## Calculated elastic constant C33, elastic constant C11 and elastic constant C12 for crystals of four elements

So what's in the table: 13 crystals of four elements, with elastic constant C33, elastic constant C11 and elastic constant C12 for each, worked out using PET-OMat-S in UPET.

| crystal | structure | C33 (GPa) | C11 (GPa) | C12 (GPa) |
|---|---|---|---|---|
| Mg2ZnTeSe2 | P-3m1 | 101.08 | 63.0 | 68.6 |
| ScZnAsSe | R3m | 95.38 | 65.6 | 38.4 |
| Mg4CdTeS4 | R3m | 79.89 | 68.7 | 36.5 |
| Mg3Hg3As2P | P-6 | 69.18 | 70.4 | 53.2 |
| ZnCu2GeSe4 | I-4 | 83.83 | 84.2 | 49.5 |
| Mg6Zn2GaN | P4/mmm | 103.63 | 89.6 | 12.2 |
| Al2CuAsTe2 | I-4m2 | 80.41 | 100.6 | 25.8 |
| ZrCrSiC | R3m | 250.14 | 208.7 | 105.5 |
| Fe5Co6NiPt2 | P4mm | 215.55 | 233.1 | 148.2 |
| ZrNbSiB | R3m | 229.48 | 245.0 | 96.0 |
| Ba2ZrHfO6 | P4/mmm | 297.64 | 279.3 | 101.1 |
| B4SbAsP2 | R3m | 317.08 | 282.6 | 56.6 |
| ZrHf2WN4 | P-3m1 | 490.69 | 392.1 | 131.3 |

The range of elastic constant C33 runs from 69.18 GPa for Mg3Hg3As2P up to 490.69 GPa for ZrHf2WN4. There's a general trend here: the higher the elastic constant C33, the higher the elastic constant C11, more or less. Mg2ZnTeSe2 and Mg3Hg3As2P don't follow the trend. The elastic constant C33 of Mg2ZnTeSe2 is 101.08 GPa, that of Mg3Hg3As2P 69.18 GPa, yet Mg2ZnTeSe2 has the lower elastic constant C11: 63.0 GPa against 70.4 GPa. Compare ScZnAsSe with Al2CuAsTe2 as well: ScZnAsSe has a higher elastic constant C33, 95.38 GPa against 80.41 GPa, and still its elastic constant C11 of 65.6 GPa is lower than the 100.6 GPa we get for Al2CuAsTe2. Of the crystals listed, 4 contain zirconium. Their elastic constant C33 averages 316.99 GPa, against 127.34 GPa for the remaining ones.